### Calculated volume per atom and Young's modulus for crystals of space group P4/mmm that contain phosphorus

This table gives the volume per atom and Young's modulus of 16 crystals of space group P4/mmm that contain phosphorus. The values are results of calculations with PBEsol in VASP.

```
crystal    volume per atom (Å³)  Young's modulus (GPa)
Al2SbP                    19.79                  60.52
LaScP2                    22.75                 126.81
BaSrPCl                   30.57                  58.47
SrCaPI                    29.99                  59.02
Y2PS                      21.15                 161.04
Zr2PC                     15.45                 293.06
BaNbPO2                   16.91                 184.03
Sr6SbPN2                  26.20                  97.55
Sc2AsP                    19.01                 152.26
BaTaPO2                   16.89                 205.74
La2SbP                    30.23                  93.84
MgZr2P3Cl                 20.01                 129.15
CsMg4P3                   24.60                  52.31
SrCaPCl                   26.17                  73.73
La2PS                     25.55                 120.83
KMg4As2P                  24.31                  32.50
```

Among these crystals, the Young's modulus of Zr2PC is highest, namely 293.06 GPa. That of KMg4As2P is lowest, namely 32.50 GPa. The Young's modulus and the volume per atom tend to move in opposite directions. Where the Young's modulus is higher, the volume per atom is mostly smaller.

Not every pair follows this. La2SbP has a Young's modulus of 93.84 GPa, and KMg4As2P one of 32.50 GPa. The volume per atom of La2SbP is larger, however, at 30.23 Å³ compared with 24.31 Å³. The same holds for La2PS and Al2SbP. The Young's modulus of La2PS is 120.83 GPa, and that of Al2SbP is 60.52 GPa. Thus La2PS has the higher Young's modulus. Its volume per atom of 25.55 Å³ is nevertheless larger than the 19.79 Å³ of Al2SbP. On average, the Young's modulus is 72.19 GPa for the 4 crystals that contain strontium, and 134.34 GPa for the rest.